## Calculated formation energy and mean nearest-neighbour distance in crystals that contain antimony

Here 15 crystals that contain antimony are listed with formation energy and mean nearest-neighbour distance. These values were calculated in UPET 0.3.1 with PET-MAD-S 1.6+D3(BJ).

| crystal | formation energy (eV/atom) | mean nearest-neighbour distance (Å) |
|---|---|---|
| Ga4SbP3 (Amm2) | -0.3746 | 2.3839 |
| Ga7Sb4P3 (R3m) | -0.2656 | 2.4614 |
| Al2SbAs (P-4m2) | -0.3757 | 2.5260 |
| Ga3In2SbAs4 (I-4m2) | -0.3355 | 2.5323 |
| In5Sb2P3 (R3m) | -0.2472 | 2.6090 |
| AlGa4Sb5 (I-4) | -0.2146 | 2.6455 |
| TaRuSb (half-Heusler) | -0.4631 | 2.6482 |
| AlSb (zinc blende) | -0.2222 | 2.6641 |
| GaInSb2 (R3m) | -0.1869 | 2.6882 |
| Sb4Te3Se3 (C2/m) | -0.2020 | 2.8769 |
| BiSb2AsTe5Se (Cm) | -0.1373 | 2.9005 |
| Sb2Te2Se (Cm) | -0.1925 | 2.9323 |
| Bi2Sb2Te5S (C2/m) | -0.2423 | 2.9963 |
| BiSbTe3 (C2/m) | -0.2236 | 3.0105 |
| Sb2Te3 (R-3m) | -0.1577 | 3.0246 |

- The formation energy ranges from -0.4631 eV/atom for TaRuSb to -0.1373 eV/atom for BiSb2AsTe5Se.
- Where the formation energy is higher, the mean nearest-neighbour distance is usually larger too.
- The tendency fails for GaInSb2 and BiSbTe3. The formation energy is -0.1869 eV/atom for GaInSb2 and -0.2236 eV/atom for BiSbTe3. The mean nearest-neighbour distance is 2.6882 Å for GaInSb2 and 3.0105 Å for BiSbTe3, so that of GaInSb2 is smaller.
- The comparison of Ga7Sb4P3 with TaRuSb gives one more exception. The formation energy is -0.2656 eV/atom for Ga7Sb4P3 and -0.4631 eV/atom for TaRuSb, so Ga7Sb4P3 has the higher value. The mean nearest-neighbour distance is 2.4614 Å for Ga7Sb4P3 and 2.6482 Å for TaRuSb, which makes it smaller for Ga7Sb4P3.
- Split the table by whether the crystals contain tellurium. The 6 that do have a mean formation energy of -0.1926 eV/atom. The others have a mean of -0.2984 eV/atom.